## Bulk modulus and estimated Vickers hardness of crystals of two elements

The bulk modulus and estimated Vickers hardness given here for 9 crystals of two elements are results of SevenNet-l3i5 calculations run in SevenNet 0.13.0.

| crystal | structure | bulk modulus (GPa) | estimated Vickers hardness (GPa) |
|---|---|---|---|
| SiGe2 | Pmn2_1 | 73.74 | 5 |
| InP | zinc blende | 64.50 | 6 |
| Si3Sn5 | P3m1 | 51.66 | 2 |
| Si9Sn | I-4m2 | 78.51 | 6 |
| AlSb | zinc blende | 46.09 | 2 |
| BAs | zinc blende | 125.51 | 9 |
| SiC | wurtzite | 215.98 | 19 |
| InN | zinc blende | 125.86 | 7 |
| SiGe | Pmm2 | 78.69 | 6 |

Among these crystals, the bulk modulus is highest for SiC (215.98 GPa) and lowest for AlSb (46.09 GPa). A higher estimated Vickers hardness mostly goes with a higher bulk modulus in this table. Compared with SiGe2, InP goes against the tendency. Its estimated Vickers hardness is higher (6 GPa against 5 GPa), but its bulk modulus is lower (64.50 GPa against 73.74 GPa).